Crystals that contain yttrium: volume per atom and formation energy

For 8 crystals that contain yttrium, volume per atom and formation energy were calculated with PBE using CP2K. The results are given below. The mean atomic mass follows directly from the composition and is not a calculation result.

```
crystal            volume per atom (Å³)  mean atomic mass (u)  formation energy (eV/atom)
LaYAl2O6 (P4/mmm)                 10.67                  37.8                      -3.204
YNbO4 (P-4m2)                     11.74                  41.0                      -2.922
YSc2AlO6 (P4/mmm)                 13.08                  30.2                      -2.387
La2LuYO6 (Pm)                     15.09                  63.8                      -3.391
YNiRh4 (Cmmm)                     16.46                  93.2                      -0.317
Y4AsClO4 (P2/m)                   17.52                  53.0                      -3.019
Lu2Y2S3O3 (C2)                    20.19                  67.2                      -2.706
KYHf2Se6 (Amm2)                   28.72                  95.9                      -1.292
```

The volume per atom ranges from 10.67 Å³ for LaYAl2O6 to 28.72 Å³ for KYHf2Se6. The data show a tendency for volume per atom to increase with mean atomic mass: entries with a higher mean atomic mass mostly have a larger volume per atom. LaYAl2O6 and YSc2AlO6 do not follow this tendency. LaYAl2O6 has the higher mean atomic mass (37.8 u against 30.2 u), but its volume per atom is smaller (10.67 Å³ against 13.08 Å³).